Volume per atom, band gap and density of crystals of space group P4/nbm

This table covers 7 crystals of space group P4/nbm. Listed are volume per atom, band gap and density, calculated at the r2SCAN level with VASP.

| crystal | volume per atom (Å³) | band gap (eV) | density (g/cm³) |
|---|---|---|---|
| ZrHfO4 | 10.972 | 4.36 | 8.417 |
| ZrGeO4 | 10.357 | 4.10 | 6.089 |
| ZrSiO4 | 9.763 | 3.83 | 5.196 |
| HfSnO4 | 11.067 | 3.68 | 9.033 |
| LaAl2BiO6 | 10.793 | 3.43 | 7.660 |
| HfTiO4 | 10.322 | 3.40 | 7.785 |
| ZrTiO4 | 10.565 | 3.37 | 5.320 |

Of all entries, HfSnO4 shows the largest volume per atom and ZrSiO4 the smallest: 11.067 Å³ against 9.763 Å³. Density generally follows volume per atom: crystals whose volume per atom is larger mostly have a higher density. Compare ZrTiO4 and HfTiO4: ZrTiO4 has the larger volume per atom (10.565 Å³, 10.322 Å³), yet its density of 5.320 g/cm³ is lower than that of HfTiO4, 7.785 g/cm³. Density equals mean atomic mass over volume per atom. For mass in u and volume in Å³, the factor 1.6605 converts the ratio to g/cm³. A similar volume per atom does not mean a similar density: ZrGeO4 and HfTiO4 have 10.357 Å³ and 10.322 Å³, but 6.089 g/cm³ and 7.785 g/cm³. The 3 crystals that contain hafnium have a mean volume per atom of 10.787 Å³. The others average 10.369 Å³.